We calculated the static permittivity, electronic permittivity and band gap of 10 crystals of three elements using PBEsol as implemented in the unnamed plane-wave code, and the results are collected in the following table.

| crystal | structure | static relative permittivity | electronic relative permittivity | band gap (eV) |
|---|---|---|---|---|
| Zr3HfO8 | Amm2 | 56 | 5.49 | 4.098 |
| Ba2ZrO4 | I4/mmm | 46 | 4.56 | 2.996 |
| YAlO3 | Pnma | 17 | 4.16 | 5.654 |
| Y3InO6 | R3 | 15 | 4.35 | 3.601 |
| ScGa2N3 | Cmc2_1 | 12 | 6.24 | 3.044 |
| BeGeN2 | I-42d | 10 | 5.32 | 3.121 |
| MgCd3S4 | I-42m | 9 | 5.61 | 1.553 |
| Mg3BeTe4 | P-43m | 8 | 6.15 | 2.373 |
| K3I2Cl | P-3m1 | 6 | 2.81 | 3.783 |
| SiGeO4 | P1 | 4 | 2.25 | 4.326 |

A lower electronic permittivity is mostly found in crystals whose band gap is larger. Not all pairs follow the trend. For Zr3HfO8, the band gap is larger than for Ba2ZrO4 (4.098 eV against 2.996 eV), while the electronic permittivity of Zr3HfO8 (5.49) is higher than that of Ba2ZrO4 (4.56). An additional exception appears for ScGa2N3 and MgCd3S4, where the larger band gap belongs to ScGa2N3 (3.044 eV, as opposed to 1.553 eV) even though the electronic permittivity of ScGa2N3 is higher (6.24 compared with 5.61). A mean band gap of 4.135 eV is found for the 5 crystals that contain oxygen, against 2.775 eV for the remaining crystals. The largest band gap in the table is found for YAlO3, at 5.654 eV, and the smallest for MgCd3S4, at 1.553 eV.

Band gaps calculated with PBEsol are usually smaller than measured ones.